Here are calculated values for 12 crystals of space group Cm, covering net spin moment per atom and formation energy, obtained with PBE+U using VASP 6.6.1. As with any calculation of this kind, it remains open whether all of these crystals can be made, and some of them exist only on paper.

```
crystal      net moment per atom (μB)  formation energy (eV/atom)
Co2RhO4                         0.715                      −1.159
LiHf2MnF11                      0.333                      −3.839
Ca3Ni2O5                        0.314                      −2.295
Nb4Mn3O13                       0.250                      −2.619
Sr4Mg3MnF16                     0.208                      −3.910
Cs6FeCoO5                       0.077                      −1.396
Zn8CoNiO10                      0.050                      −1.652
AlInCo3O6                       0.000                      −1.941
Sr3CaNi2O6                      0.000                      −2.360
BaVFeO4                         0.000                      −2.397
Co3BAsO7                        0.000                      −1.772
V2WO8                           0.000                      −2.239
```

Comparing the net spin moment per atom with the formation energy row by row, no consistent pattern shows up.